Results for crystals of space group Cm: formation energy, volume per atom and density

The table below lists the formation energy, volume per atom and density of 15 crystals of space group Cm, as calculated with PET-MAD-S 1.6 in UPET 0.3.1. While the other values are calculated, the mean atomic mass is simply obtained from the chemical formula.

| crystal | formation energy (eV/atom) | volume per atom (Å³) | density (g/cm³) | mean atomic mass (u) |
|---|---|---|---|---|
| TaW2Mo2 | -0.076 | 16.211 | 15.171 | 148.11 |
| HfTiTaVSi8 | -0.416 | 14.418 | 6.555 | 56.91 |
| Cu2HgSiTe3Se | -0.121 | 26.658 | 6.366 | 102.19 |
| GeSnTe2 | -0.148 | 30.566 | 6.065 | 111.63 |
| Zn5HgTe6 | -0.528 | 29.559 | 6.053 | 107.76 |
| GaIn2B3N6 | -0.327 | 9.555 | 6.022 | 34.65 |
| In4Sb3As | -0.261 | 33.206 | 5.622 | 112.44 |
| Ga3In3Sb5As | -0.245 | 30.809 | 5.558 | 103.11 |
| Y3Sc2GaN6 | -1.696 | 12.791 | 5.522 | 42.53 |
| ZnCdSe2 | -0.799 | 25.672 | 5.429 | 83.93 |
| YSc2AlGaN5 | -1.508 | 11.173 | 5.136 | 34.56 |
| Si2Ge3Sn5 | 0.077 | 28.254 | 5.099 | 86.76 |
| AlGaIn2As4 | -0.439 | 25.500 | 5.096 | 78.25 |
| Si3Sn5 | 0.165 | 29.291 | 4.803 | 84.73 |
| AlGa4InAs2P4 | -0.490 | 21.931 | 4.382 | 57.87 |

As a broad tendency, the crystals with a larger volume per atom are also the ones with a higher mean atomic mass, though not in every case. Not every pair fits the tendency. The volume per atom of Si3Sn5 (29.291 Å³) is larger than that of TaW2Mo2 (16.211 Å³), but the mean atomic mass of Si3Sn5, 84.73 u, is lower than the 148.11 u found for TaW2Mo2.